Crystals that contain nitrogen: band gap, density and volume per atom

Below are band gap, density and volume per atom of 6 crystals that contain nitrogen, calculated with PBEsol using Quantum ESPRESSO 7.5.

```json
[
  {"crystal": "ScAl2Ga3N6", "structure": "P31m", "band gap (eV)": 2.73, "density (g/cm³)": 4.7, "volume per atom (Å³)": 11.485},
  {"crystal": "Si4GePbN8", "structure": "F-43m", "band gap (eV)": 1.89, "density (g/cm³)": 6.2, "volume per atom (Å³)": 9.570},
  {"crystal": "YGa2InN4", "structure": "I-4", "band gap (eV)": 1.32, "density (g/cm³)": 6.0, "volume per atom (Å³)": 13.777},
  {"crystal": "YSc2GaN4", "structure": "R-3m", "band gap (eV)": 0.40, "density (g/cm³)": 5.5, "volume per atom (Å³)": 11.473},
  {"crystal": "GaIn2SbN2", "structure": "P3m1", "band gap (eV)": 0.00, "density (g/cm³)": 6.8, "volume per atom (Å³)": 18.330},
  {"crystal": "Nb2CrMoN2", "structure": "P4mm", "band gap (eV)": 0.00, "density (g/cm³)": 8.7, "volume per atom (Å³)": 11.506}
]
```

Crystals with a higher density mostly have a smaller band gap. Compare Si4GePbN8 with YSc2GaN4. Si4GePbN8 has the higher density, 6.2 g/cm³ against 5.5 g/cm³, and still its band gap of 1.89 eV is larger than the 0.40 eV of YSc2GaN4.